### Crystals of three elements: transverse speed of sound and volume per atom

For 15 crystals of three elements, the transverse speed of sound and volume per atom given below were calculated with r2SCAN+rVV10 using the unnamed plane-wave code. The mean atomic mass follows directly from the composition and is not a result of the calculations.

```
crystal           transverse speed of sound (km/s)  mean atomic mass (u)  volume per atom (Å³)
SnPb3Te4 (Pm-3m)                             1.908                 156.3                  33.6
Sn3PbTe4 (Pm-3m)                             2.103                 134.2                  32.4
Ge7SnTe4 (Cm)                                1.920                  94.8                  28.7
Ga2Te2S (Cc)                                 1.779                  85.3                  28.7
InCuSe2 (I-42d)                              1.991                  84.1                  24.2
Ba3SrSi8 (R32)                               3.112                  60.4                  24.7
BaSr3Si8 (R32)                               3.197                  52.1                  23.6
Cr2CdS4 (spinel)                             2.810                  49.2                  19.2
AlInS3 (R3c)                                 3.210                  47.6                  19.3
GaAlP2 (P-4m2)                               4.080                  39.7                  20.3
Y2Si2O7 (P2_1/m)                             3.931                  31.5                  12.7
Y2Si2O7 (P2_1/c)                             4.008                  31.5                  12.8
GaAlN2 (P-4m2)                               5.029                  31.2                  10.8
Ti2CN (P4/mmm)                               6.418                  30.4                   9.7
Be3CoO4 (I-42m)                              5.215                  18.7                   7.9
```

- Ti2CN has the highest transverse speed of sound in the table, at 6.418 km/s, and Ga2Te2S the lowest, at 1.779 km/s.
- In most cases the transverse speed of sound is lower where the mean atomic mass is higher.
- Although the mean atomic mass of Sn3PbTe4 is higher than that of Ga2Te2S (134.2 u against 85.3 u), its transverse speed of sound is higher (2.103 km/s against 1.779 km/s).
- Crystals that contain tellurium, 4 in number, average a transverse speed of sound of 1.927 km/s, the others 3.909 km/s.